**Table of crystals of space group P3m1 with volume per atom and density**

The volume per atom and density of 14 crystals of space group P3m1 are given below. Each value is a calculated result. The calculations used PBE+D3(BJ) in GPAW.

| crystal | volume per atom (Å³) | density (g/cm³) |
|---|---|---|
| VW3Se6S2 | 19.04 | 8.29 |
| BiAsTe | 28.76 | 7.92 |
| Pd2Te2SeS | 20.54 | 7.80 |
| MgHg2Te3 | 34.28 | 6.52 |
| ReMo2SnS8 | 18.45 | 5.65 |
| Zr3V2Se8S2 | 21.49 | 5.52 |
| HfTi4Se7S3 | 20.44 | 5.52 |
| GeSnSe3S | 23.09 | 5.52 |
| TiSn3Se6S2 | 23.67 | 5.51 |
| Sn3SeS5 | 22.92 | 4.79 |
| Ga2SiTe | 25.83 | 4.74 |
| TiSn4SeS9 | 21.90 | 4.50 |
| Ge3SeS5 | 19.80 | 4.26 |
| ZrSnS4 | 22.25 | 4.21 |

The density does not follow the volume per atom in any clear way here. Divide the mean atomic mass by the volume per atom. Take the mass in u and the volume in Å³. Multiply by 1.6605. This gives the density in g/cm³. Pd2Te2SeS and HfTi4Se7S3 have nearly the same volume per atom, 20.54 Å³ and 20.44 Å³. Their density differs clearly, 7.80 g/cm³ against 5.52 g/cm³.